# Calculated band gap and effective electron mass of crystals of space group Pnma

The table lists the band gap and effective electron mass of 6 crystals of space group Pnma. All values were calculated with PBE+D3 in SIESTA.

\begin{tabular}{lrr}
\hline
crystal & band gap (eV) & electron mass (mₑ) \\
\hline
ZnSnO3 & 0.886 & 0.148 \\
BiSBr & 1.750 & 0.376 \\
CdSnO3 & 0.555 & 0.131 \\
MgSnO3 & 1.682 & 0.260 \\
NaMgF3 & 6.646 & 0.532 \\
SrSnO3 & 1.623 & 0.434 \\
\hline
\end{tabular}

A larger band gap usually goes with a larger effective electron mass in this table. BiSBr goes against this. Its band gap is larger than that of SrSnO3 (1.750 eV against 1.623 eV). Yet its effective electron mass is smaller (0.376 mₑ against 0.434 mₑ). The band gap spans from 0.555 eV for CdSnO3 to 6.646 eV for NaMgF3.